Films that contain aluminium: work function and density of states near the Fermi level

Calculated here with PBE in SIESTA 5.4.2: work function and density of states near the Fermi level of 11 films that contain aluminium, one row per crystal. No relaxation was part of these runs. The structures had already been relaxed with PBEsol.

| crystal | crystal structure | film | work function (eV) | DOS within 0.2 eV of the Fermi level (states/eV per atom) |
|---|---|---|---|---|
| SrAl2Ga2(010) | Imm2 | 8.9 Å | 3.4 | 0.4 |
| Ta2AlC(11-20) | R-3m | 4.6 Å | 3.4 | 0.6 |
| AlWN2(11-20) | P3m1 | 8.9 Å | 3.5 | 0.3 |
| TiAlCoCu(110) | P4mm | 7.9 Å | 3.9 | 0.7 |
| ZrAl3(100) | I4/mmm | 8.0 Å | 4.0 | 0.5 |
| AlCo(10-10) | R-3m | 5.4 Å | 4.0 | 0.9 |
| AlInCu(110) | Fmmm | 4.4 Å | 4.1 | 0.5 |
| Al4CuIr(100) | I422 | 12.1 Å | 4.1 | 0.4 |
| Al5Sb2P3(110) | – | 10 Å, Sb at the surface | 4.1 | 0.1 |
| Al3Rh2Ir(001) | C2/m | 12.6 Å | 4.8 | 0.3 |
| AlPt3(111) | Cu3Au type | 6.7 Å | 5.1 | 0.9 |

No clear relation between work function and density of states near the Fermi level shows up in this table.